Below are SevenNet-l3i5+D3(BJ) values of substitution energy and distance to the site's neighbours for 9 point defects in crystals that contain bismuth, all calculated with SevenNet.

| crystal | crystal structure | defect | substitution energy (eV) | mean distance to neighbours (Å) |
|---|---|---|---|---|
| Bi2SeO2 | I4/mmm | Te-doped, cell of 25 atoms | 0.412 | 3.560 |
| BiSbTeSe2 | – | Cl-doped, sheet, cell of 35 atoms | -1.169 | 3.168 |
| BiSb3Te3Se3 | R3m | Cl-doped, cell of 30 atoms | -0.549 | 3.086 |
| Bi4Te3S3 | R3m | Se-doped, cell of 30 atoms | 0.198 | 3.041 |
| Li3Bi | P6_3/mmc | Sb-doped, cell of 24 atoms | -0.409 | 2.867 |
| Cs2AgBiBr6 | Fm-3m | Sb-doped, cell of 40 atoms | 0.468 | 2.803 |
| AlInBi2 | P-4m2 | Si-doped, cell of 32 atoms | 0.497 | 2.720 |
| LiBiCl6 | R-3 | Zn-doped, cell of 32 atoms | 0.255 | 2.483 |
| TaBiO4 | P-1 | Ge-doped, cell of 24 atoms | 1.256 | 2.371 |

The distance to the site's neighbours is largest for Te-doped Bi2SeO2, at 3.560 Å, and smallest for Ge-doped TaBiO4, at 2.371 Å. The substitution energy is usually lower where the distance to the site's neighbours is larger. Te-doped Bi2SeO2 runs against this trend: its distance to the site's neighbours is larger than that of Sb-doped Li3Bi (3.560 Å against 2.867 Å), yet its substitution energy is higher (0.412 eV against -0.409 eV). The mean distance to the site's neighbours is 3.271 Å among the 3 crystals that contain selenium and 2.714 Å among the rest. Each defect is neutral, and its energy assumes that atoms are exchanged with the pure elements.